Below you'll find formation energy, density of states near the Fermi level and maximum atomic spin moment of 15 crystals that contain chromium, as calculated with LDA in SIESTA 5.4.2.

```
crystal   structure  formation energy (eV/atom)  DOS within 0.2 eV of the Fermi level (states/eV per atom)  max. spin moment of an atom (μB)
NbCrTe4        P2/m                     −0.2170                                                      0.524                             2.430
CrCdTe2         R3m                      0.1413                                                      0.479                             3.741
Cr2SbTe2   P6_3/mmc                      0.0697                                                      0.396                             2.910
TiCrO3          R3c                     −2.9254                                                      0.620                             1.885
NbCrO4         Cmmm                     −2.7357                                                      0.247                             2.483
HfTaCrN3       P3m1                     −1.6263                                                      0.364                             1.820
NbCrS4         Cmmm                     −0.9353                                                      0.562                             1.761
NbCrSe4        Cmmm                     −0.4747                                                      0.551                             2.348
CrCdS2          R3m                     −0.4330                                                      0.497                             3.559
CrCdSe2         R3m                     −0.1499                                                      0.509                             3.688
TiCrCN       P4/mmm                     −0.9878                                                      0.708                             1.617
MnCr3Te4       P2/m                      0.1667                                                      0.746                             3.479
Sr2CrO4      I4/mmm                     −3.0347                                                      0.351                             1.558
MnCr3Se4       P2/m                     −0.1622                                                      0.767                             3.540
CrGeTe2        Pnnm                      0.1384                                                      0.270                             3.720
```

By and large, the maximum atomic spin moment is larger for crystals whose formation energy is higher. Against the tendency, Cr2SbTe2 and CrCdS2 stand the other way round in maximum atomic spin moment: Cr2SbTe2 has the higher formation energy (0.0697 eV/atom vs. −0.4330 eV/atom), but a maximum atomic spin moment of 2.910 μB, which is smaller than 3.559 μB. The same thing happens with NbCrS4 and NbCrO4. Although NbCrS4 has a higher formation energy (−0.9353 eV/atom vs. −2.7357 eV/atom), its maximum atomic spin moment is smaller, with 1.761 μB for NbCrS4 against 2.483 μB for NbCrO4. The largest maximum atomic spin moment in the table belongs to CrCdTe2 at 3.741 μB, and the smallest to Sr2CrO4 at 1.558 μB. Mean maximum atomic spin moment: 3.663 μB for the 3 crystals that contain cadmium, 2.463 μB for all the others. With only one element changing down its group, CrCdS2 3.559 μB, CrCdSe2 3.688 μB, CrCdTe2 3.741 μB, the maximum atomic spin moment rises each time.